**Volume per atom and density of crystals of space group F-43m that contain hydrogen**

The following table gives calculated volume per atom and density for 13 crystals of space group F-43m that contain hydrogen. The calculations used PBE and were carried out in the unnamed code.

| crystal | volume per atom (Å³) | density (g/cm³) |
|---|---|---|
| Ba8H | 57.7 | 3.5 |
| TlSnH3 | 16.3 | 6.6 |
| Na2HgH4 | 13.0 | 4.6 |
| ReBiH4 | 10.2 | 10.8 |
| NaOs2H6 | 9.3 | 8.1 |
| TaSiH4 | 9.1 | 6.5 |
| BiH4 | 9.0 | 7.9 |
| SnH7 | 8.2 | 3.2 |
| ZnH2 | 7.9 | 4.7 |
| MoH6 | 7.5 | 3.2 |
| CuMoH6 | 7.4 | 4.6 |
| Mo2H5 | 7.0 | 6.6 |
| HfH8 | 5.4 | 6.4 |

The volume per atom spans a range from 5.4 Å³ for HfH8 up to 57.7 Å³ for Ba8H. No clear trend links density to volume per atom in this set of crystals. Density is the mean atomic mass divided by the volume per atom. With the mass in u and the volume in Å³, multiplying by 1.6605 gives the density in g/cm³.